Listed below are the density, formation energy and volume per atom of 7 crystals that contain silicon, each computed at the MACE-MPA-0 level with MACE.

| crystal | structure | density (g/cm³) | formation energy (eV/atom) | volume per atom (Å³) |
|---|---|---|---|---|
| Si2GeSn | P3m1 | 4.152 | 0.11 | 24.75 |
| Ti3W2Si3 | P6_3/mcm | 8.088 | -0.59 | 15.28 |
| Ti4Ni3Si3Ge2 | C2 | 5.825 | -0.41 | 14.18 |
| IrRuSi2 | Pmn2_1 | 10.359 | -0.68 | 14.00 |
| HfCo2Si | P4/mmm | 10.281 | -0.48 | 13.10 |
| CoSi | Pmmn | 6.530 | -0.42 | 11.06 |
| GeSiC2 | P4/mmm | 5.270 | 0.90 | 9.83 |

A comparison of the volume per atom with the formation energy revealed no systematic connection for these crystals. With 24.75 Å³, Si2GeSn showed the largest volume per atom of all entries. At the other end, the volume per atom of GeSiC2 was 9.83 Å³.